For 14 point defects in crystals that contain hafnium, the distance to the site's neighbours and change in volume per atom given below were calculated at the MACE-MPA-0 level using MACE 0.3.16.

```
crystal    crystal structure                      defect  mean distance to neighbours (Å)  change in volume (%)
ZrHfSi2O8              I-4m2  Al-doped, cell of 36 atoms                             1.75                 1.097
Hf2Si3C5                 R3m   V-doped, cell of 30 atoms                             1.92                -3.458
HfTi3O8                 Cmmm                     6.25% N                             1.97                 1.434
BaHf2PbO6               Pmm2                     8.33% N                             2.14                 0.664
ZrHfO4                 P-4m2                     6.25% F                             2.17                -0.405
HfTiC2                  R-3m                    14.3% Nb                             2.26                -0.850
Li2HfWO6                  R3  Pd-doped, cell of 40 atoms                             2.30                 2.597
HfVO4                 Pmn2_1  Bi-doped, cell of 24 atoms                             2.32                 7.631
Hf4CN3                 Pm-3m   H-doped, cell of 32 atoms                             2.32                 0.200
Zr3HfN4                Pm-3m   O-doped, cell of 32 atoms                             2.38                 0.320
HfSiO                 P4/nmm  Se-doped, cell of 24 atoms                             2.60                 8.098
HfTiSi4                 F222   W-doped, cell of 36 atoms                             2.68                -1.600
HfAlPd          half-Heusler                    12.5% Ag                             2.74                 0.484
ScHf2Nb                 Pmm2                      25% Na                             3.14                 1.039
```

The distance to the site's neighbours and the change in volume per atom of these crystals do not appear to be related in any systematic way. In terms of change in volume per atom, Se-doped HfSiO (8.098 %) and V-doped Hf2Si3C5 (-3.458 %) mark the two ends of the range. A mean change in volume per atom of 3.017 % is found for the 7 entries that contain oxygen, as against -0.552 % for the others. Pd-doped Li2HfWO6 (distance to the site's neighbours 2.30 Å, change in volume per atom 2.597 %) and Bi-doped HfVO4 (distance to the site's neighbours 2.32 Å, change in volume per atom 7.631 %) are nearly matched in the first property and distinct in the second.